Results for oxygen-doped crystals, change in volume per atom and distance to the site's neighbours

Below are the change in volume per atom and distance to the site's neighbours for 17 oxygen-doped crystals, calculated with MACE-MPA-0 as implemented in MACE.

```
crystal    crystal structure                                                            defect  change in volume (%)  mean distance to neighbours (Å)
Cu2ZnSnS4                I-4                                         O-doped, cell of 32 atoms                  -2.4                            2.176
Li4Br3Cl               Pm-3m                                         O-doped, cell of 32 atoms                  -2.0                            2.121
YSc3AlN5                 R3m                                         O-doped, cell of 30 atoms                  -0.6                            2.350
ScN                   I4/mmm  O-doped, −3% biaxial strain in the (001) plane, cell of 32 atoms                  -0.3                            2.259
Hf2CN                 P4/mmm                                         O-doped, cell of 32 atoms                   0.1                            2.338
SiC                     P3m1                                         O-doped, cell of 70 atoms                   0.1                            2.033
ZrTaCN                P4/mmm                                         O-doped, cell of 32 atoms                   0.2                            2.306
AlIn2N3                 P3m1                                         O-doped, cell of 36 atoms                   0.3                            2.237
Mg3N2               P6_3/mmc                                         O-doped, cell of 70 atoms                   0.3                            2.320
Sc2GaN3                 Immm                                         O-doped, cell of 30 atoms                   0.4                            2.291
ScInN2                    Cm                                         O-doped, cell of 36 atoms                   0.4                            2.251
Zr5HfN6                 P2/m                                         O-doped, cell of 24 atoms                   0.4                            2.377
Zr2HfTiN4                R3m                                         O-doped, cell of 32 atoms                   0.4                            2.325
GaAl3N4                   Pm                                         O-doped, cell of 32 atoms                   0.7                            2.018
GaAlN2                    Pm                                         O-doped, cell of 24 atoms                   0.8                            2.165
InN                rock salt                                         O-doped, cell of 32 atoms                   1.0                            2.409
P3N5                    Imm2                                         O-doped, cell of 32 atoms                   2.1                            1.626
```

- Of all the entries, O-doped P3N5 shows the largest change in volume per atom (2.1 %) and O-doped Cu2ZnSnS4 the smallest (-2.4 %).
- Sorting by change in volume per atom tells little about the distance to the site's neighbours here, as the two do not appear to be related.
- The mean change in volume per atom is 0.4 % over the 14 crystals that contain nitrogen and -1.4 % over the others.